**Density, volume per atom and formation energy of selected crystals that contain tantalum**

The following table summarizes calculated density, volume per atom and formation energy for 16 crystals that contain tantalum. The calculations employed PBEsol as implemented in Quantum ESPRESSO 7.5. The mean atomic mass requires no calculation and is obtained from the chemical formula.

```
crystal                density (g/cm³)  mean atomic mass (u)  volume per atom (Å³)  formation energy (eV/atom)
TaVS5 (P2_1/m)                    3.62                 56.03                25.733                     -0.5929
TaNbAsP (Pmm2)                    9.67                 94.94                16.299                     -0.8617
YTaO4 (P-4m2)                     8.26                 55.64                11.186                     -3.1552
TaNb3O8 (P2/m)                    6.97                 48.97                11.670                     -2.6363
ScTaO4 (Cmmm)                     6.81                 48.32                11.786                     -3.2386
TaNiSi (half-Heusler)            10.08                 89.24                14.707                     -0.3677
TaNb2N5 (Cmc2_1)                  7.17                 54.60                12.650                     -1.0666
Ta2WN3 (R32)                     15.60                 97.96                10.424                     -1.0220
Ti3Ta2Ru5 (P2/m)                 11.45                101.09                14.655                     -0.5806
YTaO4 (C2/c)                      7.69                 55.64                12.023                     -3.3622
Ta5AlSiC3 (R3m)                  12.53                 99.59                13.200                     -0.6088
TaNbO5 (Cmcm)                     4.47                 50.55                18.788                     -2.6621
TiTaCo2Si2 (Pmn2_1)               8.74                 67.14                12.757                     -0.8239
Na2TaNbO6 (R-3)                   5.82                 41.58                11.859                     -2.6398
TaWN (P4/nmm)                    17.11                126.27                12.251                     -0.8599
LiTaO3 (C2/m)                     6.59                 47.18                11.888                     -2.7208
```

Among the crystals considered, TaWN has the highest density (17.11 g/cm³), while TaVS5 has the lowest (3.62 g/cm³). A higher density is, for the most part, accompanied by a higher mean atomic mass. This tendency is not without exceptions. Although TaNb3O8 has the higher density (6.97 g/cm³ against 3.62 g/cm³ for TaVS5), its mean atomic mass of 48.97 u is lower than that of TaVS5, 56.03 u. The lower density of TaVS5 relative to TaNb3O8, despite its heavier atoms, follows from the volume per atom: 25.733 Å³ for TaVS5 against 11.670 Å³ for TaNb3O8. Separating the 3 crystals that contain nitrogen from the rest gives mean density values of 13.29 g/cm³ and 7.90 g/cm³, respectively.